Films with (110) faces: surface energy and mean nearest-neighbour distance

The values in the table are computed ones: the surface energy and mean nearest-neighbour distance of 18 films with (110) faces, from CHGNet 0.3.0 runs in the chgnet package.

```
crystal	crystal structure	film	surface energy (J/m²)	mean nearest-neighbour distance (Å)
CaHg(110)	CsCl type	7.9 Å	0.331	3.25
SnPbTe2(110)	P4/mmm	12.7 Å	0.051	3.05
PbS(110)	rock salt	10.6 Å	0.187	2.87
TaTe4(110)	P4/mcc	9.2 Å	0.007	2.85
AuPd(110)	P4/mmm	10.0 Å	0.768	2.80
GaBi(110)	zinc blende	9.0 Å	0.222	2.75
CrAu4(110)	I4/m	9.2 Å	0.388	2.75
Ti4CuAg(110)	P4/mmm	4.1 Å	1.309	2.70
MnGa(110)	P4/mmm	3.8 Å	0.803	2.64
Cu(110)	fcc	7.6 Å	1.129	2.49
FeNi(110)	P4/mmm	5.3 Å	1.500	2.49
Fe(110)	bcc	12.0 Å	1.160	2.45
Co(110)	fcc	7.3 Å	1.697	2.38
InN(110)	zinc blende	3.6 Å	0.675	2.08
V2BC(110)	P4/mmm	6.3 Å	1.463	2.03
ZrO2(110)	I4_1/amd	7.1 Å	1.332	2.02
AlN(110)	zinc blende	20.1 Å	1.643	1.88
SiGeO4(110)	I4_1md	6.5 Å	0.678	1.78
```

There is a tendency in the table: a higher surface energy mostly comes with a smaller mean nearest-neighbour distance. The tendency does not hold for FeNi(110) and SiGeO4(110). The surface energy of FeNi(110) is higher, 1.500 J/m² compared with 0.678 J/m², but its mean nearest-neighbour distance, 2.49 Å, is larger than that of SiGeO4(110), 1.78 Å. We see the same kind of deviation for Ti4CuAg(110) relative to InN(110). Its surface energy is higher (1.309 J/m², compared with 0.675 J/m² for InN(110)), and still its mean nearest-neighbour distance is larger, at 2.70 Å as opposed to 2.08 Å.